# Calculated values: band gap and effective hole mass of crystals that contain molybdenum

Listed below are the band gap and effective hole mass of 7 crystals that contain molybdenum. All values were calculated with rev-vdW-DF2 in CP2K. All crystal structures were relaxed beforehand with r2SCAN+D3(BJ).

\begin{tabular}{lrrr}
\hline
crystal & structure & band gap (eV) & hole mass (mₑ) \\
\hline
WMo3Te2S6 & Imm2 & 0.31 & 2.5 \\
MoTeSe & P6\_3mc & 0.66 & 1.1 \\
Mo2TeS3 & Cm & 0.68 & 1.0 \\
WMo3Se2S6 & Imm2 & 0.70 & 0.8 \\
Mo3TeSe5 & Cm & 0.82 & 1.0 \\
WMoSe3S & Pm & 0.85 & 0.9 \\
WMo2Se6 & Cm & 0.89 & 0.9 \\
\hline
\end{tabular}

The band gap is largest for WMo2Se6 (0.89 eV) and smallest for WMo3Te2S6 (0.31 eV). The crystals with a larger effective hole mass mostly have a smaller band gap.

Compared with WMo3Se2S6, WMoSe3S has the larger effective hole mass (0.9 mₑ against 0.8 mₑ), yet its band gap is larger, at 0.85 eV against 0.70 eV. Averaged over the 4 crystals that contain tellurium, the band gap is 0.62 eV. The remaining crystals average 0.81 eV.